# Crystals that contain hafnium: Grüneisen parameter, Debye temperature and entropy at 298 K

For 14 crystals that contain hafnium, the Grüneisen parameter, Debye temperature and entropy at 298 K were calculated with PBEsol, using VASP, and are listed in the table.

```json
[
  {"crystal": "HfTiB4", "structure": "Pmmm", "Grüneisen parameter at 300 K": 1.3, "elastic Debye temperature (K)": 877, "entropy at 298 K (J/(K·mol of atoms))": 11.64},
  {"crystal": "HfNbC2", "structure": "P4/mmm", "Grüneisen parameter at 300 K": 1.8, "elastic Debye temperature (K)": 643, "entropy at 298 K (J/(K·mol of atoms))": 18.33},
  {"crystal": "HfGeO4", "structure": "I4_1md", "Grüneisen parameter at 300 K": 1.0, "elastic Debye temperature (K)": 538, "entropy at 298 K (J/(K·mol of atoms))": 18.59},
  {"crystal": "HfS", "structure": "WC type", "Grüneisen parameter at 300 K": 1.5, "elastic Debye temperature (K)": 405, "entropy at 298 K (J/(K·mol of atoms))": 26.20},
  {"crystal": "HfSiSe", "structure": "P4/nmm", "Grüneisen parameter at 300 K": 1.5, "elastic Debye temperature (K)": 389, "entropy at 298 K (J/(K·mol of atoms))": 28.54},
  {"crystal": "HfPdSi", "structure": "half-Heusler", "Grüneisen parameter at 300 K": 1.5, "elastic Debye temperature (K)": 330, "entropy at 298 K (J/(K·mol of atoms))": 30.21},
  {"crystal": "Zr3HfNi4Sn4", "structure": "P-43m", "Grüneisen parameter at 300 K": 1.6, "elastic Debye temperature (K)": 381, "entropy at 298 K (J/(K·mol of atoms))": 31.48},
  {"crystal": "HfGeSe", "structure": "P4/nmm", "Grüneisen parameter at 300 K": 1.6, "elastic Debye temperature (K)": 353, "entropy at 298 K (J/(K·mol of atoms))": 32.93},
  {"crystal": "HfMo2", "structure": "cubic Laves", "Grüneisen parameter at 300 K": 1.4, "elastic Debye temperature (K)": 314, "entropy at 298 K (J/(K·mol of atoms))": 33.14},
  {"crystal": "HfRu", "structure": "CsCl type", "Grüneisen parameter at 300 K": 1.7, "elastic Debye temperature (K)": 356, "entropy at 298 K (J/(K·mol of atoms))": 33.86},
  {"crystal": "HfW2", "structure": "cubic Laves", "Grüneisen parameter at 300 K": 1.5, "elastic Debye temperature (K)": 308, "entropy at 298 K (J/(K·mol of atoms))": 35.69},
  {"crystal": "HfNi2", "structure": "cubic Laves", "Grüneisen parameter at 300 K": 2.5, "elastic Debye temperature (K)": 380, "entropy at 298 K (J/(K·mol of atoms))": 35.80},
  {"crystal": "HfGeTe", "structure": "P4/nmm", "Grüneisen parameter at 300 K": 1.7, "elastic Debye temperature (K)": 310, "entropy at 298 K (J/(K·mol of atoms))": 36.55},
  {"crystal": "HfPdPb", "structure": "half-Heusler", "Grüneisen parameter at 300 K": 1.7, "elastic Debye temperature (K)": 246, "entropy at 298 K (J/(K·mol of atoms))": 39.88}
]
```

Of all entries, HfPdPb shows the lowest Debye temperature, 246 K, while HfTiB4 shows the highest, 877 K. As a rule, the entropy at 298 K is lower where the Debye temperature is higher, though the trend is not strict. One exception is HfNi2. Its Debye temperature of 380 K is higher than the 330 K of HfPdSi, but its entropy at 298 K, 35.80 J/(K·mol of atoms), is higher than that of HfPdSi, 30.21 J/(K·mol of atoms).